# Crystals that contain strontium, with calculated band gap and mean nearest-neighbour distance

For 13 crystals that contain strontium, the band gap and mean nearest-neighbour distance were calculated with PBEsol, using the unnamed code. The results are given in the following table. Mean atomic masses follow from the formulas alone and are not part of the computed results.

| crystal | mean atomic mass (u) | band gap (eV) | mean nearest-neighbour distance (Å) |
|---|---|---|---|
| SrLa (WC type) | 113 | 0.00 | 3.852 |
| SrSnSb (R3) | 109 | 0.00 | 3.028 |
| SrCaCd4As4 (C2/m) | 88 | 0.21 | 2.765 |
| Sr3Rh2S7 (I4/mmm) | 58 | 0.00 | 2.517 |
| Sr3Zr2RuO9 (P-3m1) | 46 | 0.00 | 2.169 |
| Sr2CuO3 (Immm) | 48 | 0.00 | 2.116 |
| SrLaTi2O6 (I-42m) | 42 | 0.00 | 2.082 |
| SrTiO3 (P6_3/mmc) | 37 | 1.82 | 2.074 |
| Sr2LiReO6 (P4/mmm) | 46 | 0.21 | 2.063 |
| Sr2MgMoO6 (I4/m) | 39 | 2.27 | 2.059 |
| Sr2NiTeO6 (Immm) | 46 | 0.91 | 2.055 |
| SrSeO3 (P2_1/m) | 43 | 3.63 | 1.889 |
| SrZrC4 (C2/m) | 38 | 0.00 | 1.690 |

The largest mean nearest-neighbour distance in the table is that of SrLa, at 3.852 Å, and the smallest is that of SrZrC4, at 1.690 Å. As a tendency, the crystals whose mean nearest-neighbour distance is larger also show a higher mean atomic mass. SrTiO3 and SrSeO3 do not follow the tendency. The mean nearest-neighbour distance is 2.074 Å for SrTiO3 and 1.889 Å for SrSeO3, so larger for SrTiO3, while the mean atomic mass of SrTiO3 (37 u) is lower than that of SrSeO3 (43 u). Likewise, SrLaTi2O6 has the larger mean nearest-neighbour distance when compared with Sr2NiTeO6, with 2.082 Å against 2.055 Å. Its mean atomic mass is nevertheless lower: 42 u for SrLaTi2O6 and 46 u for Sr2NiTeO6.

It should be recorded that calculations of this type do not settle whether the crystals can be made, and some have not been made.